## Table of maximum shift of a host atom and defect formation energy for point defects in crystals that contain zinc

This table collects our PBEsol results for the maximum shift of a host atom and defect formation energy of 17 point defects in crystals that contain zinc. We run all calculations in VASP.

```
crystal,crystal structure,defect,max. shift of a host atom (Å),defect formation energy (eV)
Mg2ZnO3,P-3m1,"Zn-on-Mg antisite, cell of 24 atoms",0.028,2.86
ScZn12,I4/mmm,"Zn vacancy (14-fold site), cell of 25 atoms",0.081,0.95
Mg6ZnCdO8,P4/mmm,"Mg vacancy (site 3 of 3), cell of 31 atoms",0.163,6.50
ZnBeSe2,P3m1,"Be-on-Zn antisite, cell of 36 atoms",0.164,-0.37
ZnCd6S7,R3,"Cd vacancy (site 2 of 2), cell of 27 atoms",0.182,4.01
ScZnGaO4,R3m,"Zn vacancy, cell of 27 atoms",0.191,5.99
ZnGaTlO4,R3m,"Tl vacancy, cell of 27 atoms",0.214,6.22
ZnGeP2,I-42d,"Zn vacancy, cell of 31 atoms",0.219,2.89
MgZn4O5,R3m,"Zn vacancy (site 4 of 4), cell of 29 atoms",0.247,5.55
MgZn2O3,P31m,"O vacancy (next to 4 Zn), cell of 35 atoms",0.249,3.88
MgZn3O4,Pm,"O vacancy (site 4 of 4), cell of 31 atoms",0.255,4.30
Zn3SeS2,P3m1,"S-on-Zn antisite (site 5 of 6), cell of 36 atoms",0.262,3.35
Ta2Zn3O8,C2/c,"Ta-on-Zn antisite (site 1 of 2), cell of 26 atoms",0.297,1.71
MgZnO2,P3m1,"O vacancy (site 5 of 6), cell of 35 atoms",0.309,5.43
MgZnCd2O4,Amm2,"Mg vacancy, cell of 31 atoms",0.382,8.39
Zn3Te2S,P3m1,"Te vacancy (site 2 of 4), cell of 35 atoms",0.651,2.93
Zn2SeS,R3m,"S vacancy, cell of 27 atoms",0.695,3.69
```

The maximum shift of a host atom ranges from 0.028 Å for the Zn-on-Mg antisite in Mg2ZnO3 to 0.695 Å for the S vacancy in Zn2SeS. No clear tendency connects defect formation energy and maximum shift of a host atom in the table.

The 4 crystals that contain sulfur have a mean maximum shift of a host atom of 0.448 Å, the others one of 0.215 Å. The defect formation energy of the Zn vacancy in ZnGeP2 is 2.89 eV and that of the Te vacancy in Zn3Te2S is 2.93 eV, almost the same, yet the maximum shift of a host atom differs clearly, 0.219 Å against 0.651 Å.

The defects are neutral, and their energies refer to atoms exchanged with the pure elements.